# Calculated effective electron mass and minimum direct gap for crystals of space group I-4m2

The table gives calculated effective electron mass and minimum direct gap for 10 crystals of space group I-4m2. The calculations were done in GPAW at the revPBE level. Before these calculations, the crystal structures had been relaxed with PBEsol. We did not need any calculation for the mean atomic mass, because it comes straight from the formula.

<table>
<tr><th>crystal</th><th>mean atomic mass (u)</th><th>electron mass (mₑ)</th><th>minimum direct gap (eV)</th></tr>
<tr><td>Zr2TiSiO8</td><td>32</td><td>1.616</td><td>3.514</td></tr>
<tr><td>TiSiSn2O8</td><td>37</td><td>0.428</td><td>2.078</td></tr>
<tr><td>MgZn2S3</td><td>42</td><td>0.213</td><td>2.651</td></tr>
<tr><td>Hf2TiSiO8</td><td>47</td><td>1.641</td><td>3.697</td></tr>
<tr><td>BaCaCu4O4</td><td>50</td><td>0.385</td><td>1.699</td></tr>
<tr><td>Zn2CdS3</td><td>57</td><td>0.170</td><td>1.802</td></tr>
<tr><td>BaCu4PbO4</td><td>66</td><td>0.851</td><td>1.619</td></tr>
<tr><td>Zn2HgS3</td><td>71</td><td>0.133</td><td>1.135</td></tr>
<tr><td>Mg2HgTe3</td><td>105</td><td>0.116</td><td>1.161</td></tr>
<tr><td>Zn2HgTe3</td><td>119</td><td>0.053</td><td>0.601</td></tr>
</table>

Hf2TiSiO8 comes out with the largest effective electron mass in the table, 1.641 mₑ, while Zn2HgTe3 has the smallest, 0.053 mₑ. Most of the time, the crystals whose effective electron mass is larger are also the ones whose minimum direct gap is larger. One case that goes against this is BaCu4PbO4 compared with MgZn2S3. With an effective electron mass of 0.851 mₑ against 0.213 mₑ, BaCu4PbO4 has the larger effective electron mass, but its minimum direct gap of 1.619 eV is smaller than the 2.651 eV of MgZn2S3. The 3 crystals that contain titanium have a mean effective electron mass of 1.228 mₑ, compared with 0.274 mₑ for the others.